# Calculated degree of spin polarisation near the Fermi level, density of states near the Fermi level, formation energy and maximum atomic spin moment for crystals of space group P4/nmm that contain arsenic

The table lists degree of spin polarisation near the Fermi level, density of states near the Fermi level, formation energy and maximum atomic spin moment for 7 crystals of space group P4/nmm that contain arsenic. All values were calculated with PBEsol in VASP 6.6.1.

```
crystal   degree of spin polarisation (%)  DOS within 0.2 eV of the Fermi level (states/eV per atom)  formation energy (eV/atom)  max. spin moment of an atom (μB)
SmCoAsF                                86                                                      2.439                      −1.926                             5.424
NdFeAsO                                82                                                      1.935                      −1.819                             2.839
Fe2As                                  74                                                      0.996                      −0.130                             2.176
Co2As                                  56                                                      1.270                      −0.177                             0.531
LaCrAsO                                25                                                      0.368                      −1.799                             2.195
CdCoAs                                  6                                                      0.547                      −0.088                             0.676
ThCo2As2                                6                                                      0.417                      −0.866                             0.720
```

The formation energy is highest for CdCoAs (−0.088 eV/atom) and lowest for SmCoAsF (−1.926 eV/atom). The formation energy and the maximum atomic spin moment mostly move in opposite directions. Where the formation energy is higher, the maximum atomic spin moment is usually smaller. The tendency does not hold for every pair. For Fe2As, the formation energy is higher than for Co2As (−0.130 eV/atom and −0.177 eV/atom), but the maximum atomic spin moment is larger (2.176 μB and 0.531 μB).

Calculations of this kind do not establish that a crystal can be made. Some of the crystals here exist only on paper.